A table of volume per atom, formation energy, band gap and density for crystals of four elements

Below are 8 crystals of four elements. For each one the table gives the volume per atom, formation energy, band gap and density, as calculated with PBE in VASP. Volumes from PBE tend to be a little larger than measured ones, which makes the densities slightly low. These calculations do not tell us whether all of these crystals can actually be made, and some of them exist only on paper.

\begin{tabular}{lrrrrr}
\hline
crystal & structure & volume per atom (Å³) & formation energy (eV/atom) & band gap (eV) & density (g/cm³) \\
\hline
ZrTa2Co8Ir & Cm & 12.658 & -0.2613 & 0.000 & 12.209 \\
ZrTiPb2O6 & Cm & 14.197 & -2.4120 & 2.847 & 7.597 \\
GaCuSn2O6 & R3 & 11.865 & -1.3619 & 0.000 & 6.531 \\
Ga6BiSbAs4 & Pmn2\_1 & 26.304 & -0.2119 & 0.000 & 5.517 \\
TiAg2WS6 & R3 & 19.871 & -0.4294 & 0.346 & 5.347 \\
ZrTiGe2O8 & Immm & 10.875 & -2.3762 & 1.343 & 5.247 \\
Al6GaBSb8 & P-42m & 28.572 & -0.0462 & 0.185 & 4.419 \\
Mg2SiSnO6 & Cm & 11.153 & -2.2401 & 2.406 & 4.339 \\
\hline
\end{tabular}

A mean band gap of 1.649 eV applies to the 4 crystals that contain oxygen, against 0.133 eV for all other entries. Crystals with a larger band gap tend to have a lower formation energy, though there are exceptions. Counterexample: Al6GaBSb8, band gap 0.185 eV, formation energy -0.0462 eV/atom, against ZrTa2Co8Ir, band gap 0.000 eV, formation energy -0.2613 eV/atom. The band gap is larger for Al6GaBSb8, the formation energy higher.